# Results: electron affinity, surface energy, ionisation energy and minimum direct gap for films that contain hydrogen

I ran PBEsol calculations in GPAW for 14 films that contain hydrogen and collected their electron affinity, surface energy, ionisation energy and minimum direct gap in the table below.

\begin{tabular}{lrrrrrr}
\hline
crystal & crystal structure & film & electron affinity (eV) & surface energy (J/m²) & ionisation energy (eV) & minimum direct gap (eV) \\
\hline
Sr2PH(11-20) & P3m1 & 8.8 Å & 1.96 & 0.6 & 3.3 & 1.35 \\
BaAlSiH(11-20) & P3m1 & 4.3 Å & 3.11 & 0.9 & 3.7 & 0.67 \\
Ba2PtH6(110) & Cmce & 10.9 Å & 1.76 & 0.6 & 3.7 & 1.98 \\
BaTlSiH(11-20) & P3m1 & 9.0 Å & 3.34 & 0.7 & 3.8 & 0.67 \\
Rb4HCl3(110) & P4/mmm & 12.9 Å & 0.94 & 0.1 & 3.9 & 3.14 \\
NaHO(010) & P2\_1/m & 6.8 Å & 1.42 & 0.4 & 4.1 & 2.84 \\
LiH(110) & rock salt & 12.6 Å & 1.50 & 0.8 & 4.2 & 2.69 \\
SrH2(001) & Pnma & 18.0 Å & 1.36 & 0.6 & 4.2 & 3.02 \\
Na4H3F(110) & P4/mmm & 7.1 Å & 0.77 & 0.2 & 4.2 & 3.53 \\
K2PtH4(100) & I4/mmm & 11.3 Å & 2.40 & 0.2 & 4.9 & 2.61 \\
AlH3(010) & Pnnm & 11.0 Å & 3.44 & 0.5 & 6.2 & 2.81 \\
NaBH4(001) & P4\_2/nmc & 11.6 Å & 0.92 & 0.1 & 6.7 & 5.78 \\
CsHClF(010) & Ima2 & 6.9 Å & 1.63 & 0.1 & 6.8 & 5.14 \\
CsHF2(100) & I4/mcm & 12.2 Å & 1.15 & 0.2 & 7.5 & 6.40 \\
\hline
\end{tabular}

Of all entries, AlH3(010) comes out with the largest electron affinity (3.44 eV). The smallest electron affinity is that of Na4H3F(110), at 0.77 eV. Sorting by minimum direct gap roughly reverses the order by electron affinity, since larger minimum direct gaps tend to come with smaller electron affinities. An exception is AlH3(010): its minimum direct gap is larger than that of Sr2PH(11-20) (2.81 eV against 1.35 eV), yet its electron affinity is larger (3.44 eV against 1.96 eV). The minimum direct gap is almost equal for NaHO(010) and AlH3(010), 2.84 eV against 2.81 eV, yet the electron affinity differs clearly, 1.42 eV against 3.44 eV.